# Crystals of space group P3m1 that contain carbon, with calculated volume per atom, formation energy and density

This table gives the volume per atom, formation energy and density of 9 crystals of space group P3m1 that contain carbon. The values come from optB88-vdW calculations run in CP2K 2026.2.

```
crystal	volume per atom (Å³)	formation energy (eV/atom)	density (g/cm³)
NbSi3C4	11.5	-0.056	4.1
Si6GeC5	12.7	-0.062	3.3
SiSn7C8	16.9	1.097	5.9
TiTaCN	10.9	-1.031	9.7
Si4Ge3Sn2C3	17.4	0.189	4.8
SiPb7C8	18.2	1.422	9.0
HfTa2CN2	11.1	-1.320	14.4
SiGe7C8	13.3	0.680	4.9
Si3Ge5Pb3C	25.4	0.419	5.9
```

The volume per atom ranges from 10.9 Å³ for TiTaCN to 25.4 Å³ for Si3Ge5Pb3C. The formation energy and the volume per atom tend to rise together. Where the formation energy is higher, the volume per atom is mostly larger too. Against the trend, the volume per atom of SiSn7C8 is smaller than that of Si3Ge5Pb3C, at 16.9 Å³ against 25.4 Å³. This holds although the formation energy of SiSn7C8 is higher, at 1.097 eV/atom against 0.419 eV/atom. The comparison of SiGe7C8 with Si4Ge3Sn2C3 gives another counterexample. For formation energy, the values are 0.680 eV/atom for SiGe7C8 and 0.189 eV/atom for Si4Ge3Sn2C3, so the formation energy of SiGe7C8 is higher. For volume per atom, the values are 13.3 Å³ for SiGe7C8 and 17.4 Å³ for Si4Ge3Sn2C3, so the volume per atom of SiGe7C8 is smaller.

Calculations of this kind do not show whether all of these crystals can be made. Some of them exist only on paper.